Films that contain oxygen: electron affinity and band gap

This entry covers 13 films that contain oxygen. Their electron affinity and band gap were calculated with vdW-DF-cx, using SIESTA.

```
crystal          crystal structure    film  electron affinity (eV)  band gap (eV)
SnO2(001)                   rutile   6.4 Å                   6.348            0.5
Ta2O5(010)                    Cmmm  13.0 Å                   4.648            0.9
TiSiO4(010)                   Cmmm  15.7 Å                   6.648            0.9
ZnO(001)                 rock salt  14.9 Å                   3.901            1.0
InGaZnO4(11-20)                R3m   8.2 Å                   4.763            1.3
SiGeO4(010)                   Cmmm   9.3 Å                   5.991            1.6
GeO2(100)                 P4_32_12   7.5 Å                   5.251            2.0
ZrO2(010)                   P2_1/c   7.9 Å                   1.243            2.3
Ba2SnO4(001)                I4/mmm  13.3 Å                   1.096            2.4
TiO2(100)                     C2/m  11.8 Å                   4.719            2.8
MgO(001)                 rock salt   6.3 Å                   1.377            3.7
HfO2(100)                 P4_2/nmc   3.6 Å                   2.200            3.9
KCaCO3F(11-20)               P-6m2   5.2 Å                   1.225            4.4
```

The band gap is largest for KCaCO3F(11-20), with 4.4 eV. It is smallest for SnO2(001), with 0.5 eV. Crystals with a larger electron affinity mostly have a smaller band gap. The tendency has exceptions. Compare SiGeO4(010) with Ta2O5(010). The electron affinity of SiGeO4(010) is larger, at 5.991 eV versus 4.648 eV. Its band gap, at 1.6 eV versus 0.9 eV, is larger all the same. Likewise, GeO2(100) has a larger electron affinity than ZnO(001), at 5.251 eV compared with 3.901 eV. Its band gap of 2.0 eV is nevertheless larger than the 1.0 eV of ZnO(001). ZrO2(010) and KCaCO3F(11-20) have nearly the same electron affinity, at 1.243 eV and 1.225 eV. Their band gap differs clearly, at 2.3 eV and 4.4 eV.